### Maximum gap near the Fermi level and maximum atomic spin moment, point defects in crystals that contain chromium

For 8 point defects in crystals that contain chromium, maximum gap near the Fermi level and maximum atomic spin moment as calculated with LAK using VASP. Before these calculations, all structures were relaxed with PBEsol.

\begin{tabular}{lrrrr}
\hline
crystal & crystal structure & defect & max. gap near the Fermi level (eV) & max. spin moment of an atom (μB) \\
\hline
MnCr2O4 & spinel & Bi-doped, cell of 28 atoms & 1.7 & 4.37 \\
CrAuS2 & R-3m & Cr-on-Au antisite, cell of 32 atoms & 0.5 & 4.13 \\
CrGeTe3 & – & Sb-doped, sheet, cell of 30 atoms & 0.3 & 3.20 \\
NaCrSe2 & R-3m & 14.3\% Pt & 1.3 & 3.10 \\
CrAgS2 & R3m & S vacancy (6-fold site), −2\% biaxial strain in the (0001) plane, cell of 27 atoms & 0.9 & 3.07 \\
Cr2CdS4 & spinel & 25\% Co & 1.2 & 3.00 \\
CuCrO2 & C2/m & O interstitial, cell of 33 atoms & 0.8 & 2.83 \\
MgCr2O4 & I4\_1/amd & Zn-doped, cell of 28 atoms & 2.8 & 2.83 \\
\hline
\end{tabular}

No clear link between maximum gap near the Fermi level and maximum atomic spin moment appears here.